This table lists the electron affinity, ionisation energy and band gap of 12 films that contain silicon, calculated with PBEsol in Quantum ESPRESSO.

```json
[
  {"crystal": "Si5C(100)", "crystal structure": "I-4m2", "film": "5.4 Å, H-capped", "electron affinity (eV)": 3.899, "ionisation energy (eV)": 4.099, "band gap (eV)": 0.20},
  {"crystal": "Si2Ge3Sn(010)", "crystal structure": "Imm2", "film": "12.1 Å, H-capped", "electron affinity (eV)": 3.616, "ionisation energy (eV)": 4.145, "band gap (eV)": 0.53},
  {"crystal": "Mg2Si2SeO5(100)", "crystal structure": "–", "film": "12 Å, Se at the surface", "electron affinity (eV)": 3.260, "ionisation energy (eV)": 3.966, "band gap (eV)": 0.71},
  {"crystal": "Si2Sn(100)", "crystal structure": "I4_1/amd", "film": "6.1 Å, H-capped", "electron affinity (eV)": 3.673, "ionisation energy (eV)": 4.484, "band gap (eV)": 0.81},
  {"crystal": "SnGeSiC(11-20)", "crystal structure": "R3m", "film": "3.7 Å", "electron affinity (eV)": 4.126, "ionisation energy (eV)": 4.950, "band gap (eV)": 0.82},
  {"crystal": "Si3Ge(100)", "crystal structure": "Pmn2_1", "film": "11.6 Å, H-capped", "electron affinity (eV)": 3.687, "ionisation energy (eV)": 4.540, "band gap (eV)": 0.85},
  {"crystal": "TiSiO4(100)", "crystal structure": "C2/m", "film": "8.9 Å", "electron affinity (eV)": 4.361, "ionisation energy (eV)": 5.818, "band gap (eV)": 1.46},
  {"crystal": "Al2Ga2SiO8(001)", "crystal structure": "C2/m", "film": "7.4 Å", "electron affinity (eV)": 4.989, "ionisation energy (eV)": 6.676, "band gap (eV)": 1.69},
  {"crystal": "ZnSiO3(001)", "crystal structure": "C2/m", "film": "5.5 Å", "electron affinity (eV)": 4.609, "ionisation energy (eV)": 7.117, "band gap (eV)": 2.51},
  {"crystal": "SnSiO4(010)", "crystal structure": "Pc", "film": "5.3 Å", "electron affinity (eV)": 5.543, "ionisation energy (eV)": 8.274, "band gap (eV)": 2.73},
  {"crystal": "Si5S2O8(0001)", "crystal structure": "–", "film": "9 Å, S at the surface", "electron affinity (eV)": 4.247, "ionisation energy (eV)": 7.142, "band gap (eV)": 2.89},
  {"crystal": "MgSiO3(100)", "crystal structure": "C2/m", "film": "12.3 Å", "electron affinity (eV)": 3.191, "ionisation energy (eV)": 7.748, "band gap (eV)": 4.56}
]
```

The band gap ranges from 0.20 eV for Si5C(100) up to 4.56 eV for MgSiO3(100). The ionisation energy and the band gap mostly move together, so a higher ionisation energy usually means a larger band gap. Si5C(100) and Mg2Si2SeO5(100) go against the trend. With 4.099 eV against 3.966 eV, Si5C(100) has the higher ionisation energy, yet its band gap of 0.20 eV is smaller than the 0.71 eV of Mg2Si2SeO5(100). On average, the band gap is 2.36 eV for the 7 crystals that contain oxygen and 0.64 eV for the rest.